### Density of states near the Fermi level and mean nearest-neighbour distance for a set of crystals of space group P6/mmm

We report the density of states near the Fermi level and mean nearest-neighbour distance of 10 crystals of space group P6/mmm. The values were obtained from PBE calculations in VASP 6.6.1.

| crystal | DOS within 0.2 eV of the Fermi level (states/eV per atom) | mean nearest-neighbour distance (Å) |
|---|---|---|
| LaIr5 | 1.32 | 2.74 |
| LaNi5 | 0.98 | 2.53 |
| BaPt5 | 0.66 | 2.80 |
| ZrP2 | 0.64 | 2.55 |
| MoGe | 0.61 | 2.68 |
| InNi | 0.55 | 2.65 |
| LuAl5 | 0.55 | 2.78 |
| Zn2Bi | 0.42 | 2.76 |
| YP2 | 0.40 | 2.62 |
| InC6 | 0.23 | 1.77 |

No consistent trend connects the density of states near the Fermi level with the mean nearest-neighbour distance in this table. The mean nearest-neighbour distance is largest for BaPt5 and smallest for InC6.